# Computed mean nearest-neighbour distance, effective hole mass and effective electron mass of crystals of space group Cm

For 14 crystals of space group Cm, we calculated mean nearest-neighbour distance, effective hole mass and effective electron mass with LDA as implemented in VASP, and the results are collected below.

| crystal | mean nearest-neighbour distance (Å) | hole mass (mₑ) | electron mass (mₑ) |
|---|---|---|---|
| La3ScO6 | 2.21 | 2.14 | 2.38 |
| ZrTi2Pb3O9 | 2.01 | 0.50 | 0.77 |
| HfSiC2 | 1.97 | 0.77 | 0.65 |
| YAlGaN3 | 1.95 | 1.20 | 0.61 |
| Ge3C5 | 1.77 | 0.48 | 0.46 |
| Cs2Hg2Sb2Se3S3 | 2.72 | 0.51 | 0.21 |
| Mg2Zn3CdO6 | 1.97 | 0.69 | 0.21 |
| AlGa2In3P6 | 2.38 | 0.19 | 0.12 |
| Zn5CdTeSe3S2 | 2.38 | 0.25 | 0.11 |
| Zn5CdTe2Se3S | 2.43 | 0.22 | 0.09 |
| Zn4TeSe3 | 2.44 | 0.23 | 0.09 |
| GaAlSb2 | 2.63 | 0.12 | 0.08 |
| AlInSbP | 2.48 | 0.18 | 0.08 |
| GaIn4P5 | 2.45 | 0.14 | 0.06 |

The effective hole mass and the effective electron mass tend to go up together: where the effective hole mass is larger, the effective electron mass is mostly larger as well. The tendency does not hold for YAlGaN3 compared with ZrTi2Pb3O9. Although the effective hole mass of YAlGaN3 is larger, at 1.20 mₑ against 0.50 mₑ, its effective electron mass of 0.61 mₑ is smaller than the 0.77 mₑ of ZrTi2Pb3O9.

A mean effective hole mass of 1.11 mₑ holds for the 3 crystals that contain oxygen, while the rest average 0.39 mₑ. The largest effective hole mass in the table belongs to La3ScO6 (2.14 mₑ), the smallest to GaAlSb2 (0.12 mₑ).